### Crystals of space group Pmn2_1: density, formation energy and density of states near the Fermi level

This table holds density, formation energy and density of states near the Fermi level for 16 crystals of space group Pmn2_1. The values come from PBE calculations in VASP 6.6.1.

```json
[
  {"crystal": "Al2NiPt", "density (g/cm³)": 9.08, "formation energy (eV/atom)": -0.7641, "DOS within 0.2 eV of the Fermi level (states/eV per atom)": 0.35},
  {"crystal": "CoPdSi2", "density (g/cm³)": 6.88, "formation energy (eV/atom)": -0.4891, "DOS within 0.2 eV of the Fermi level (states/eV per atom)": 0.34},
  {"crystal": "NiAuSi2", "density (g/cm³)": 8.57, "formation energy (eV/atom)": -0.0931, "DOS within 0.2 eV of the Fermi level (states/eV per atom)": 0.36},
  {"crystal": "InNi2Sb", "density (g/cm³)": 8.56, "formation energy (eV/atom)": -0.1538, "DOS within 0.2 eV of the Fermi level (states/eV per atom)": 0.36},
  {"crystal": "GaNi2As", "density (g/cm³)": 7.86, "formation energy (eV/atom)": -0.3367, "DOS within 0.2 eV of the Fermi level (states/eV per atom)": 0.39},
  {"crystal": "CoAgSn2", "density (g/cm³)": 8.37, "formation energy (eV/atom)": 0.1046, "DOS within 0.2 eV of the Fermi level (states/eV per atom)": 0.58},
  {"crystal": "HfIrSi2", "density (g/cm³)": 11.51, "formation energy (eV/atom)": -0.6477, "DOS within 0.2 eV of the Fermi level (states/eV per atom)": 0.40},
  {"crystal": "PdIrSi2", "density (g/cm³)": 9.99, "formation energy (eV/atom)": -0.6437, "DOS within 0.2 eV of the Fermi level (states/eV per atom)": 0.19},
  {"crystal": "VWC", "density (g/cm³)": 11.61, "formation energy (eV/atom)": -0.3566, "DOS within 0.2 eV of the Fermi level (states/eV per atom)": 0.54},
  {"crystal": "Co2CS", "density (g/cm³)": 6.07, "formation energy (eV/atom)": 0.1067, "DOS within 0.2 eV of the Fermi level (states/eV per atom)": 0.76},
  {"crystal": "NiCuAgSn", "density (g/cm³)": 9.35, "formation energy (eV/atom)": 0.0031, "DOS within 0.2 eV of the Fermi level (states/eV per atom)": 0.44},
  {"crystal": "AlCoAgSb", "density (g/cm³)": 7.62, "formation energy (eV/atom)": 0.0220, "DOS within 0.2 eV of the Fermi level (states/eV per atom)": 0.55},
  {"crystal": "AlCo2Sb", "density (g/cm³)": 7.78, "formation energy (eV/atom)": -0.1525, "DOS within 0.2 eV of the Fermi level (states/eV per atom)": 0.75},
  {"crystal": "NdCoB2", "density (g/cm³)": 7.35, "formation energy (eV/atom)": -0.2742, "DOS within 0.2 eV of the Fermi level (states/eV per atom)": 1.40},
  {"crystal": "AlNiPtAs", "density (g/cm³)": 9.71, "formation energy (eV/atom)": -0.5012, "DOS within 0.2 eV of the Fermi level (states/eV per atom)": 0.32},
  {"crystal": "Cr2PI", "density (g/cm³)": 5.46, "formation energy (eV/atom)": -0.0041, "DOS within 0.2 eV of the Fermi level (states/eV per atom)": 0.67}
]
```

The formation energy is highest for Co2CS (0.1067 eV/atom) and lowest for Al2NiPt (−0.7641 eV/atom). Crystals with a higher density of states near the Fermi level mostly have a higher formation energy. NdCoB2 runs against this: its density of states near the Fermi level is higher than that of NiCuAgSn (1.40 states/eV per atom against 0.44 states/eV per atom), but its formation energy is lower (−0.2742 eV/atom against 0.0031 eV/atom). The tendency also fails for VWC and NiAuSi2. Although the density of states near the Fermi level of VWC is higher (0.54 states/eV per atom against 0.36 states/eV per atom), its formation energy is lower (−0.3566 eV/atom against −0.0931 eV/atom for NiAuSi2). Mean formation energy: 0.0432 eV/atom for the 3 crystals that contain silver, −0.3315 eV/atom for the rest.